### Calculated Fermi velocity and density of states near the Fermi level of crystals that contain oxygen

The following table reports calculated Fermi velocity and density of states near the Fermi level for 10 crystals that contain oxygen. The calculations were made with rSCAN, and VASP 6.6.1 was used throughout. Before these calculations, the structures were relaxed with a different method, PBEsol. The mean atomic mass given in the table is determined by the composition alone and does not derive from the calculations.

```
crystal  structure  mean atomic mass (u)  mean Fermi velocity (×10⁵ m/s)  DOS within 0.2 eV of the Fermi level (states/eV per atom)
CuScO2      P4/mmm                    35                           5.325                                                      0.287
ScNbO2        R-3m                    42                           5.901                                                      0.337
InCuO2        P4mm                    53                           5.694                                                      0.285
Nb2CO         R-3m                    53                           7.991                                                      0.264
AlHgO2        R-3m                    65                           3.772                                                      0.345
HfCrNO         R3m                    65                           2.950                                                      0.365
HfFeNO         R3m                    66                           1.704                                                      0.448
Ag2O     CdI2 type                    77                           3.762                                                      0.608
NbBiO2        R-3m                    83                           3.589                                                      0.748
CsGaTeO       Pmm2                    87                           9.574                                                      0.174
```

The Fermi velocity ranges from 1.704 ×10⁵ m/s for HfFeNO to 9.574 ×10⁵ m/s for CsGaTeO. Taken as a whole, the table shows a lower Fermi velocity for crystals whose density of states near the Fermi level is higher. The tendency does not hold for Ag2O and HfCrNO. With a density of states near the Fermi level of 0.608 states/eV per atom, Ag2O lies above HfCrNO at 0.365 states/eV per atom, yet the Fermi velocity of Ag2O is higher, with 3.762 ×10⁵ m/s against 2.950 ×10⁵ m/s.